# Calculated mean nearest-neighbour distance and transverse speed of sound of crystals that contain cadmium

The table lists mean nearest-neighbour distance and transverse speed of sound for 10 crystals that contain cadmium, calculated with PBEsol in VASP 6.6.1. Calculations of this kind do not show whether all of these crystals can be made. Some exist only on paper.

\begin{tabular}{lrrr}
\hline
crystal & structure & mean nearest-neighbour distance (Å) & transverse speed of sound (km/s) \\
\hline
Cd4P6ICl & C2 & 2.42 & 2.300 \\
CdHg2S3 & Imm2 & 2.53 & 1.558 \\
Mg3Zn2CdTe6 & Cm & 2.69 & 1.769 \\
MnCdCoSi & P4mm & 2.45 & 3.104 \\
MgCdGe2P4 & I-4 & 2.38 & 2.957 \\
Ta2Cd2O7 & Fd-3m & 2.05 & 3.246 \\
Cd4HgS5 & R3m & 2.53 & 1.781 \\
BeCd2Se3 & I-4m2 & 2.45 & 1.960 \\
MgCd3S4 & P-4m2 & 2.50 & 2.040 \\
Mg2ZnCdTe4 & P-4m2 & 2.74 & 1.736 \\
\hline
\end{tabular}

The largest mean nearest-neighbour distance in the table belongs to Mg2ZnCdTe4 (2.74 Å), the smallest mean nearest-neighbour distance to Ta2Cd2O7 (2.05 Å). Where the transverse speed of sound is higher, the mean nearest-neighbour distance is mostly smaller. An exception is Mg3Zn2CdTe6: its transverse speed of sound is higher than that of CdHg2S3 (1.769 km/s against 1.558 km/s), but its mean nearest-neighbour distance is larger (2.69 Å against 2.53 Å).